The table below lists the volume per atom and formation energy of 15 crystals that contain zinc, and every value in it was calculated with MACE-MPA-0 in MACE.

| crystal | structure | volume per atom (Å³) | formation energy (eV/atom) |
|---|---|---|---|
| Mg4Zn3O7 | R3m | 9.88 | -2.2330 |
| Zn3CuO4 | Amm2 | 12.35 | -1.2821 |
| Sc2Zn2GaInO8 | Cm | 12.57 | -2.3245 |
| ZnGe3O4 | Cmmm | 12.86 | -0.9027 |
| Sr2ZnOsO6 | Fm-3m | 12.93 | -2.0473 |
| Mg3Zn2CdO6 | Pm | 12.99 | -2.0714 |
| Mg2ZnCd2CuO6 | Cm | 13.60 | -1.6172 |
| MgZn2CdO4 | Ima2 | 14.10 | -1.7205 |
| LaZn3Si2 | P6/mmm | 18.22 | -0.2076 |
| Zn5Se2S3 | Imm2 | 19.03 | -0.5345 |
| ZnNiBi2 | P-3m1 | 22.45 | -0.0275 |
| Zn2HgSe3 | I2_12_12_1 | 23.32 | -0.3881 |
| Zn3Sn2Se4S | Cm | 23.60 | -0.4133 |
| Zn3Hg3SeS5 | P3m1 | 24.05 | -0.4271 |
| ZnTe | zinc blende | 29.86 | -0.4977 |

If we sort the table by formation energy, ZnNiBi2 comes out on top with -0.0275 eV/atom, and Sc2Zn2GaInO8 sits at the bottom with -2.3245 eV/atom. The formation energy and the volume per atom generally go up together here: where the formation energy is higher, the volume per atom is usually larger too. The comparison of Zn3CuO4 with Mg3Zn2CdO6 goes against the trend. Although Zn3CuO4 has the higher formation energy of the two, -1.2821 eV/atom rather than -2.0714 eV/atom, its volume per atom is smaller: 12.35 Å³ against 12.99 Å³. If we separate the crystals that contain oxygen from the others, we find a mean formation energy of -1.7748 eV/atom for these 8 and -0.3565 eV/atom for the remaining ones.